### Crystals of space group Cmmm that contain tungsten, Poisson's ratio, transverse speed of sound and mean nearest-neighbour distance from calculation

We report calculated Poisson's ratio, transverse speed of sound and mean nearest-neighbour distance for 13 crystals of space group Cmmm that contain tungsten. Calculations used r2SCAN in the unnamed plane-wave code. Mean atomic mass is determined by the formula and was not computed.

| crystal | Poisson's ratio | transverse speed of sound (km/s) | mean nearest-neighbour distance (Å) | mean atomic mass (u) |
|---|---|---|---|---|
| WMo2O9 | 0.239 | 4.89 | 1.897 | 43.3 |
| ScWO4 | 0.314 | 3.66 | 1.971 | 48.8 |
| W2MoO9 | 0.239 | 4.60 | 1.898 | 50.6 |
| NbAl6W | 0.218 | 4.15 | 2.691 | 54.8 |
| VWSi4 | 0.172 | 4.89 | 2.566 | 57.9 |
| LaWO4 | 0.365 | 2.64 | 2.025 | 64.5 |
| TaAl6W | 0.218 | 3.82 | 2.695 | 65.8 |
| LuWO4 | 0.321 | 3.00 | 1.990 | 70.5 |
| Ti6CoNi2W3 | 0.352 | 2.51 | 2.637 | 84.6 |
| Ti6Co2NiW3 | 0.352 | 2.54 | 2.626 | 84.6 |
| ZrW | 0.375 | 1.96 | 2.879 | 137.5 |
| NbW | 0.370 | 2.26 | 2.786 | 138.4 |
| TaW3 | 0.306 | 2.62 | 2.738 | 183.1 |

The data show a general trend of transverse speed of sound falling with increasing Poisson's ratio. WMo2O9 deviates from this trend: its Poisson's ratio (0.239) exceeds that of NbAl6W (0.218), yet its transverse speed of sound (4.89 km/s) is higher than that of NbAl6W (4.15 km/s). The tendency is also broken by W2MoO9 relative to TaAl6W: Poisson's ratio of 0.239 against 0.218, but transverse speed of sound of 4.60 km/s against 3.82 km/s, so the transverse speed of sound of W2MoO9 is higher despite its higher Poisson's ratio. The Poisson's ratio ranges from 0.172 for VWSi4 to 0.375 for ZrW.